Computed minimum optical phonon frequency, mean nearest-neighbour distance and maximum zone-centre phonon frequency without LO shift for crystals of space group P3m1

The table lists the minimum optical phonon frequency, mean nearest-neighbour distance and maximum zone-centre phonon frequency without LO shift of 18 crystals of space group P3m1, calculated with PET-OMat-S in UPET. The mean atomic mass was not a calculated result but followed from the formula.

| crystal | min. optical phonon at Γ (cm⁻¹) | mean nearest-neighbour distance (Å) | mean atomic mass (u) | max. phonon at Γ, no LO shift (cm⁻¹) |
|---|---|---|---|---|
| Mg2Hg2SeS3 | 16.03 | 2.528 | 78.1 | 352.76 |
| Mg2Zn2SeS3 | 44.14 | 2.408 | 44.3 | 385.02 |
| Cd5HgS6 | 22.49 | 2.574 | 79.6 | 280.30 |
| ZrWN | 100.61 | 2.182 | 96.4 | 546.16 |
| AlCo2Cu | 90.26 | 2.487 | 52.1 | 321.84 |
| Mg5HgTe4Se2 | 18.47 | 2.716 | 82.5 | 297.91 |
| Al2Fe6Si3Sn | 75.87 | 2.415 | 49.3 | 437.93 |
| Y3Sc2AlN6 | 74.60 | 2.305 | 39.0 | 611.58 |
| InB2N3 | 65.80 | 1.630 | 29.7 | 1228.10 |
| Hf2VCN2 | 95.26 | 2.181 | 74.7 | 639.98 |
| V4MoAs4C | 80.64 | 2.412 | 61.1 | 521.56 |
| Al3CoPt4 | 37.24 | 2.553 | 115.0 | 373.44 |
| Al3P2N | 90.18 | 2.144 | 26.2 | 656.42 |
| HfTaNbN3 | 89.23 | 2.213 | 82.4 | 531.17 |
| Ga2InSb2N | 25.52 | 2.418 | 85.3 | 497.99 |
| ZnCdHgSe3 | 26.57 | 2.593 | 102.5 | 202.79 |
| Ga2InB3N6 | 66.06 | 1.705 | 30.9 | 1210.33 |
| Si2GeC | 133.68 | 2.072 | 35.2 | 677.58 |

A higher maximum zone-centre phonon frequency without LO shift tended to go with a smaller mean nearest-neighbour distance. One exception was Al3CoPt4: its maximum zone-centre phonon frequency without LO shift was higher than that of AlCo2Cu (373.44 cm⁻¹ against 321.84 cm⁻¹), yet its mean nearest-neighbour distance was larger (2.553 Å against 2.487 Å). Ga2InSb2N and Mg2Zn2SeS3 likewise departed from the tendency. With 497.99 cm⁻¹, Ga2InSb2N had a higher maximum zone-centre phonon frequency without LO shift than Mg2Zn2SeS3, which had 385.02 cm⁻¹, but the mean nearest-neighbour distance of Ga2InSb2N (2.418 Å) was larger than that of Mg2Zn2SeS3 (2.408 Å). The lowest maximum zone-centre phonon frequency without LO shift in the table belonged to ZnCdHgSe3 (202.79 cm⁻¹), the highest to InB2N3 (1228.10 cm⁻¹).